Band gaps of crystals of space group I-4m2

Listed below are the band gaps of 10 crystals of space group I-4m2, as calculated using PBE and the ABINIT 10.8.3 code. All structures used here were relaxed beforehand with PBEsol. The mean atomic mass is not a calculated quantity but follows directly from the chemical formula. With PBE, calculated band gaps are typically lower than their measured counterparts.

<table>
<tr><th>crystal</th><th>band gap (eV)</th><th>mean atomic mass (u)</th></tr>
<tr><td>AlGa2P3</td><td>1.61</td><td>43.23</td></tr>
<tr><td>Ti4CN</td><td>0.00</td><td>36.25</td></tr>
<tr><td>Mg5SeS4</td><td>2.99</td><td>32.87</td></tr>
<tr><td>SiPb</td><td>0.00</td><td>117.64</td></tr>
<tr><td>GaIn2P3</td><td>0.85</td><td>65.38</td></tr>
<tr><td>GaIn2Sb3</td><td>0.00</td><td>110.77</td></tr>
<tr><td>ZrHfC2O8</td><td>4.35</td><td>35.14</td></tr>
<tr><td>Hf4CN</td><td>0.00</td><td>123.33</td></tr>
<tr><td>GaIn2As3</td><td>0.00</td><td>87.35</td></tr>
<tr><td>Si9Sn</td><td>0.28</td><td>37.15</td></tr>
</table>

In general, a larger band gap is accompanied by a lower mean atomic mass. An exception is GaIn2P3: its band gap (0.85 eV) is larger than that of Ti4CN (0.00 eV), yet its mean atomic mass (65.38 u) is higher than that of Ti4CN (36.25 u).